**Screening results: defect formation energy, outward shift of the neighbours and maximum shift of a host atom for point defects in crystals that contain zinc**

We ran SevenNet-l3i5 calculations in SevenNet 0.13.0 for 9 point defects in crystals that contain zinc. The table gives the resulting defect formation energy, outward shift of the neighbours and maximum shift of a host atom for each of them.

```
crystal    crystal structure                                                                                       defect  defect formation energy (eV)  mean outward shift of neighbours (Å)  max. shift of a host atom (Å)
Mg2ZnO3                 Immm                                                                 Mg vacancy, cell of 29 atoms                           6.8                                 0.154                            0.2
Zn2SeS                  P3m1  Zn vacancy (next to 1 S and 3 Se), −3% biaxial strain in the (0001) plane, cell of 35 atoms                           2.6                                −0.260                            0.4
ZnS                   P6_3mc                                                    S vacancy (site 2 of 2), cell of 31 atoms                           2.2                                −0.077                            1.0
ZnPt3O6                 Cmmm                                                   Pt vacancy (4-fold site), cell of 29 atoms                           2.2                                −0.005                            0.3
ZnCdSeS                 P3m1                                         Se vacancy (next to 3 Cd and 1 Zn), cell of 31 atoms                           2.2                                −0.314                            0.6
ZnSiSbAs                 R3m                                                          Si-on-As antisite, cell of 28 atoms                           1.4                                −0.031                            0.0
MgZn3HgS5                R3m                                          S vacancy (next to 3 Hg and 1 Zn), cell of 29 atoms                           1.0                                −0.337                            0.6
ZnHgS2                   R3m                                          S vacancy (next to 3 Hg and 1 Zn), cell of 27 atoms                           0.9                                −0.359                            0.7
CaZn2P2                P-3m1                                                          Ca-on-Zn antisite, cell of 30 atoms                          −0.5                                 0.199                            0.2
```

Crystals with a larger outward shift of the neighbours mostly have a smaller maximum shift of a host atom, though the trend is not strict. Not every crystal fits, though. The S vacancy in ZnS has an outward shift of the neighbours of −0.077 Å against −0.337 Å for the S vacancy in MgZn3HgS5, but its maximum shift of a host atom, at 1.0 Å, is larger than the 0.6 Å of the S vacancy in MgZn3HgS5. For the 5 entries that contain sulfur, the mean outward shift of the neighbours comes to −0.269 Å, while the remaining crystals average 0.079 Å. Among these crystals, the Ca-on-Zn antisite in CaZn2P2 has the largest outward shift of the neighbours, at 0.199 Å, while the S vacancy in ZnHgS2 has the smallest outward shift of the neighbours, at −0.359 Å.